# Calculated mean nearest-neighbour distance and electron affinity for films with (11-20) faces

Calculated values of mean nearest-neighbour distance and electron affinity for 8 films with (11-20) faces follow. Method: PBEsol, program: GPAW 26.7.0.

| crystal | crystal structure | film | mean nearest-neighbour distance (Å) | electron affinity (eV) |
|---|---|---|---|---|
| Al3AsN2(11-20) | P3m1 | 8.2 Å | 1.97 | 4.1 |
| CuCl(11-20) | wurtzite | 9.3 Å | 2.25 | 4.0 |
| InAgSe2(11-20) | P3m1 | 4.3 Å | 2.52 | 3.9 |
| SnPbTeSe(11-20) | R3m | 4.4 Å | 2.80 | 3.6 |
| MgCdTe2(11-20) | P3m1 | 6.9 Å | 2.75 | 3.4 |
| MgZnTe2(11-20) | R3m | 4.4 Å | 2.60 | 3.1 |
| LaYO3(11-20) | P3m1 | 3.8 Å | 2.16 | 1.5 |
| KLuF4(11-20) | R-3m | 7.8 Å | 2.21 | 1.3 |

Knowing the electron affinity of an entry says little about its mean nearest-neighbour distance in this table. The mean nearest-neighbour distance is largest for SnPbTeSe(11-20) at 2.80 Å and smallest for Al3AsN2(11-20) at 1.97 Å.